The table below lists the Fermi velocity and density of states near the Fermi level of 13 crystals that contain tantalum, calculated with r2SCAN+rVV10 in VASP. The crystal structures used in these calculations had previously been relaxed with r2SCAN. The mean atomic mass requires no calculation, since it is determined by the formula alone.

\begin{tabular}{lrrr}
\hline
crystal & mean atomic mass (u) & mean Fermi velocity (×10⁵ m/s) & DOS within 0.2 eV of the Fermi level (states/eV per atom) \\
\hline
TaSi (Cmmm) & 104.5 & 8.82 & 0.4 \\
TiTaCN (P4/mmm) & 63.7 & 8.31 & 0.3 \\
TaWMo (Fmm2) & 153.6 & 7.54 & 0.5 \\
Ta2SiGe (Immm) & 115.7 & 7.22 & 0.4 \\
TaW (Cmme) & 182.4 & 6.01 & 0.7 \\
TaVCN (P4/mmm) & 64.5 & 5.32 & 0.5 \\
TaAlRhRu (P4mm) & 103.0 & 4.58 & 0.5 \\
TaWSiC (R3m) & 101.2 & 4.33 & 0.7 \\
TaNbRu2 (P4/mmm) & 119.0 & 4.21 & 0.8 \\
TaRuCN (P4/mmm) & 77.0 & 3.89 & 0.7 \\
TaNbAsP (Imm2) & 94.9 & 3.51 & 0.1 \\
TiTaRu2 (P4/mmm) & 107.7 & 3.01 & 0.9 \\
TaN (wurtzite) & 97.5 & 2.80 & 0.2 \\
\hline
\end{tabular}

The values in the table reveal no clear connection between density of states near the Fermi level and Fermi velocity.